Computed substitution energy and density of states near the Fermi level across point defects in crystals that contain silver

All values below come from PBE calculations in GPAW and give the substitution energy and density of states near the Fermi level of 9 point defects in crystals that contain silver.

```
crystal     crystal structure                      defect  substitution energy (eV)  DOS within 0.4 eV of the Fermi level (states/eV per atom)
SrAg2Si2               I4/mmm  Sn-doped, cell of 25 atoms                       0.0                                                       0.32
Li3Ag3Sn2                Pmm2  Sb-doped, cell of 32 atoms                      -0.2                                                       0.27
MgAg                CsCl type  In-doped, cell of 32 atoms                       0.3                                                       0.29
NaAg2             cubic Laves  Ti-doped, cell of 24 atoms                       2.1                                                       0.51
Ag                        fcc  Pd-doped, cell of 27 atoms                      -0.1                                                       0.34
AgInTe2                   R3m  Mg-doped, cell of 28 atoms                      -1.2                                                       0.21
LiAg2                   P-3m1  Cd-doped, cell of 27 atoms                       0.0                                                       0.27
Ga4FeAgSe8                 C2  Bi-doped, cell of 28 atoms                       1.1                                                       0.32
Li2AgSn                 F-43m  Pd-doped, cell of 32 atoms                      -0.7                                                       0.28
```

Of all entries, Mg-doped AgInTe2 shows the lowest substitution energy, -1.2 eV, and Ti-doped NaAg2 the highest substitution energy, 2.1 eV. Sorting by substitution energy roughly sorts by density of states near the Fermi level too: the higher the substitution energy, the higher the density of states near the Fermi level, on the whole. Exceptions exist, among them In-doped MgAg and Pd-doped Ag. The substitution energy of In-doped MgAg is higher (0.3 eV versus -0.1 eV), while its density of states near the Fermi level is lower (0.29 states/eV per atom versus 0.34 states/eV per atom).